For 6 crystals that contain copper I have put together the effective electron mass and minimum direct gap below. None of these numbers are measured. They come from PBE+D4 calculations run in VASP 6.6.1. For the crystal structures, a relaxation with another method, PBEsol, was done first. I should add that the mean atomic mass was not calculated in the runs. You get it from the formula alone.

```
crystal         electron mass (mₑ)  mean atomic mass (u)  minimum direct gap (eV)
InCu7O4 (C2/m)               0.162                 51.97                     0.52
TlCu7O4 (C2/m)               0.179                 59.43                     0.56
Cu2HIO (Pnma)                0.227                 54.20                     0.65
BeCuN (P2_1/c)               0.488                 28.86                     1.06
NaCu7O4 (C2/m)               1.603                 44.32                     0.91
LiCu7O4 (C2/m)               2.478                 42.98                     0.96
```

The minimum direct gap ranges from 0.52 eV for InCu7O4 up to 1.06 eV for BeCuN. There is a tendency for a larger minimum direct gap to go with a lower mean atomic mass. It is a tendency, not a strict rule. An example that does not fit is TlCu7O4, whose minimum direct gap of 0.56 eV is larger than the 0.52 eV of InCu7O4, while its mean atomic mass, at 59.43 u, is higher than the 51.97 u of InCu7O4.